**A table of substitution energy and change in volume per atom for tellurium-doped crystals**

For 9 tellurium-doped crystals, we calculated the substitution energy and change in volume per atom using r2SCAN as implemented in VASP 6.6.1, and the results are collected here.

\begin{tabular}{lrrrr}
\hline
crystal & crystal structure & defect & substitution energy (eV) & change in volume (\%) \\
\hline
SrTiO3 & cubic perovskite & Te-doped, cell of 35 atoms & 8.9 & 3.8 \\
SiC & P3m1 & Te-doped, cell of 40 atoms & 7.7 & 2.8 \\
InBP2 & R3m & Te-doped, cell of 28 atoms & 2.1 & 2.5 \\
Zn2PBr & P3m1 & Te-doped, cell of 36 atoms & 0.6 & 2.4 \\
In2SbAs & P-4m2 & Te-doped, cell of 32 atoms & 0.3 & 2.3 \\
Al3InSb2AsP & Pmm2 & Te-doped, cell of 32 atoms & 1.0 & 2.1 \\
MgSiAs2 & I-42d & Te-doped, cell of 32 atoms & 1.3 & 1.9 \\
Sn & diamond & Te-doped, cell of 32 atoms & 1.0 & 1.8 \\
Pd3Se4 & I4\_1/amd & Te-doped, cell of 28 atoms & 0.1 & 1.3 \\
\hline
\end{tabular}

Crystals with a higher substitution energy tend to have a larger change in volume per atom as well. Te-doped MgSiAs2 and Te-doped Zn2PBr go against this trend: Te-doped MgSiAs2 has the higher substitution energy of the two (1.3 eV against 0.6 eV), yet its change in volume per atom is smaller (1.9 % against 2.4 %). The change in volume per atom is largest for Te-doped SrTiO3 (3.8 %) and smallest for Te-doped Pd3Se4 (1.3 %). Energies are given for neutral defects, where atoms are exchanged with the pure elements.